Computed density, mean nearest-neighbour distance and maximum zone-centre phonon frequency without LO shift for a set of crystals that contain copper

This memo collects calculated density, mean nearest-neighbour distance and maximum zone-centre phonon frequency without LO shift for 7 crystals that contain copper. The calculations were run with revPBE in SIESTA.

| crystal | structure | density (g/cm³) | mean nearest-neighbour distance (Å) | max. phonon at Γ, no LO shift (cm⁻¹) |
|---|---|---|---|---|
| Cu2O | Pn-3m | 5.77 | 1.88 | 591.3 |
| ScAlCu2O4 | P-3m1 | 4.59 | 1.93 | 722.8 |
| CuRhO2 | I4_1/amd | 7.44 | 2.11 | 454.7 |
| TiAlCoCu | Pmmm | 6.10 | 2.55 | 339.7 |
| AlCu | CsCl type | 5.46 | 2.61 | 251.8 |
| Cu2TeSe | P-6m2 | 6.90 | 2.69 | 155.8 |
| CuPdSn8 | C222 | 7.21 | 2.85 | 156.1 |

The maximum zone-centre phonon frequency without LO shift ranges from 155.8 cm⁻¹ for Cu2TeSe to 722.8 cm⁻¹ for ScAlCu2O4. In most cases, a higher maximum zone-centre phonon frequency without LO shift goes together with a smaller mean nearest-neighbour distance. Compare ScAlCu2O4 and Cu2O: the maximum zone-centre phonon frequency without LO shift is higher for ScAlCu2O4 (722.8 cm⁻¹ as opposed to 591.3 cm⁻¹), yet the mean nearest-neighbour distance of ScAlCu2O4 is larger, at 1.93 Å against 1.88 Å.